Calculated elastic constant C44 and density of crystals of space group P-6m2

For 9 crystals of space group P-6m2, we collect here the elastic constant C44 and density as calculated with PBEsol using VASP.

```
crystal     C44 (GPa)  density (g/cm³)
BaNaAs              7            4.314
In3Br2Cl           11            4.591
CsSn2AsBr2         20            5.173
Cu3Ag3Sn2          44            9.661
Pt3Ru5             50           16.175
La2LuScO6          72            6.440
TiNbAlC           132            5.366
Zr2TaNbN4         149            9.623
TaMoC2            171           11.646
```

Of all entries, Pt3Ru5 shows the highest density, 16.175 g/cm³, and BaNaAs the lowest, 4.314 g/cm³. Broadly, crystals with a higher elastic constant C44 also tend to have a higher density. Still, there are departures from the trend, such as TiNbAlC and Cu3Ag3Sn2. Here TiNbAlC has the higher elastic constant C44, at 132 GPa against 44 GPa, while its density is lower, at 5.366 g/cm³ against 9.661 g/cm³.